**Values of surface energy, band gap and density of states near the Fermi level for a set of films with (110) faces**

All values in the table come from r2SCAN calculations in GPAW, and they cover the surface energy, band gap and density of states near the Fermi level of 10 films with (110) faces.

```
crystal        crystal structure    film  surface energy (J/m²)  band gap (eV)  DOS within 0.2 eV of the Fermi level (states/eV per atom)
NiH(110)               rock salt   3.9 Å                    1.9           0.00                                                       0.92
ScAg(110)              CsCl type  14.4 Å                    1.3           0.00                                                       0.91
TiTaRu2(110)              P4/mmm   4.3 Å                    2.3           0.00                                                       0.77
NbAlRu2(110)             Heusler   6.5 Å                    2.8           0.00                                                       0.71
Nb2Cr2CN(110)               P4mm   8.6 Å                    2.0           0.00                                                       0.55
SrPd2BiP(110)               I4mm   4.4 Å                    0.6           0.00                                                       0.51
TiAu4(110)                  I4/m  13.7 Å                    1.3           0.00                                                       0.50
TiFe(110)              CsCl type  16.5 Å                    2.9           0.00                                                       0.47
TiNbC2(110)               P4/mmm   4.4 Å                    1.8           0.00                                                       0.34
Li2GaAu(110)               F-43m  10.9 Å                    0.9           0.00                                                       0.34
```

Between the density of states near the Fermi level and the surface energy there is no clear connection in these results. Of all the crystals here, TiFe(110) has the highest surface energy (2.9 J/m²) and SrPd2BiP(110) the lowest (0.6 J/m²).